**The change in volume per atom, maximum gap near the Fermi level and distance to the site's neighbours of point defects in crystals that contain zirconium**

Listed below are 10 point defects in crystals that contain zirconium with their change in volume per atom, maximum gap near the Fermi level and distance to the site's neighbours, each worked out in VASP with r2SCAN.

| crystal | crystal structure | defect | change in volume (%) | max. gap near the Fermi level (eV) | mean distance to neighbours (Å) |
|---|---|---|---|---|---|
| ZrMnF6 | Fm-3m | In-doped, cell of 32 atoms | -2.6 | 2.9 | 2.10 |
| ZrSe2 | P2_1/c | 25% Nb | -1.5 | 0.2 | 2.70 |
| Ba2ZrHfO6 | Fm-3m | Sr-doped, cell of 40 atoms | -0.5 | 3.9 | 2.93 |
| ZrHf3O8 | Amm2 | Ta-doped, cell of 24 atoms | -0.3 | 3.9 | 2.01 |
| ZrSiO4 | I4_1/amd | 25% Sc | 0.0 | 5.2 | 2.23 |
| Zr3HfO8 | P-42m | 8.33% Y | 1.0 | 4.7 | 2.23 |
| K2ZrO3 | Pnma | Rb-doped, cell of 24 atoms | 1.4 | 4.3 | 2.93 |
| ZrO2 | Pca2_1 | 12.5% N | 1.5 | 1.8 | 2.19 |
| ZrTiPb2O6 | I4mm | 8.33% F | 2.0 | 2.7 | 2.22 |
| ZrHfO4 | I4_1/a | 12.5% N | 2.1 | 1.3 | 2.15 |

Looking down the change in volume per atom column, the largest value belongs to ZrHfO4 with 12.5% N (2.1 %) and the smallest to In-doped ZrMnF6 (-2.6 %). The maximum gap near the Fermi level does not follow the change in volume per atom in any obvious way across this set of crystals.